The table below lists the defect formation energy, outward shift of the neighbours and maximum shift of a host atom of 9 point defects in crystals that contain tin, all calculated with PBE in VASP.

```
crystal	crystal structure	defect	defect formation energy (eV)	mean outward shift of neighbours (Å)	max. shift of a host atom (Å)
CdSnO3	R-3	Sn vacancy, cell of 29 atoms	10.28	0.24	0.303
Sn3N4	Fd-3m	Sn vacancy (6-fold site), cell of 27 atoms	7.15	0.16	0.169
Ge3Sn3N8	R3	Ge vacancy, cell of 27 atoms	6.92	0.27	0.611
Cd2Sn3O8	C2/m	Cd vacancy, cell of 25 atoms	5.68	0.11	0.176
HfSnO4	Cmmm	O vacancy (next to 2 Hf and 1 Sn), cell of 23 atoms	4.53	-0.12	0.666
GeSn3O8	Pmm2	O vacancy (site 8 of 8), cell of 23 atoms	3.60	-0.17	0.633
Si4GeSnN8	Pm	N vacancy (site 2 of 8), cell of 27 atoms	2.23	-0.01	1.278
SnBiSbTe4	–	Te-on-Bi antisite, sheet, cell of 28 atoms	1.29	0.09	0.281
MgSnN2	P-6m2	N vacancy (next to 2 Mg and 3 Sn), cell of 31 atoms	0.69	0.00	0.084
```

Where the defect formation energy is higher, the outward shift of the neighbours is usually larger too. Take the O vacancy in HfSnO4 (defect formation energy 4.53 eV, outward shift of the neighbours -0.12 Å) and the Te-on-Bi antisite in SnBiSbTe4 (defect formation energy 1.29 eV, outward shift of the neighbours 0.09 Å). The first has the higher defect formation energy, but its outward shift of the neighbours is smaller, which goes against the trend. The highest defect formation energy belongs to the Sn vacancy in CdSnO3, with 10.28 eV, and the lowest defect formation energy to the N vacancy in MgSnN2, with 0.69 eV.

The defect energies refer to neutral defects, with atoms exchanged with the pure elements.